**Crystals of space group R-3: maximum atomic spin moments**

The rows hold 8 crystals of space group R-3. Their maximum atomic spin moments are calculated values, obtained with r2SCAN in VASP. The structures were relaxed beforehand with PBE+U. The mean atomic mass was not computed. It is read off the chemical formula.

```
crystal     mean atomic mass (u)  max. spin moment of an atom (μB)
SrMn2Sb2O8                  43.8                              4.50
MnSnO3                      44.3                              4.55
LuVB2O6                     34.4                              1.87
NaYCo6O8                    37.1                              2.52
V3HgO7                      42.3                              0.94
V3ZnO7                      30.0                              0.94
V3CdO7                      34.3                              0.95
BaMn2Fe2O8                  37.5                              3.89
```

For V3ZnO7 0.94 μB, V3CdO7 0.95 μB, V3HgO7 0.94 μB, the maximum atomic spin moment shows no steady trend down the group. Mean atomic mass and maximum atomic spin moment go together, as a rule. A higher mean atomic mass mostly comes with a larger maximum atomic spin moment. Exceptions exist. Take V3HgO7: its mean atomic mass, 42.3 u, is higher than that of LuVB2O6, 34.4 u. Yet its maximum atomic spin moment, 0.94 μB, is smaller than that of LuVB2O6, 1.87 μB. The 3 crystals that contain manganese have a mean maximum atomic spin moment of 4.31 μB. The others average 1.44 μB.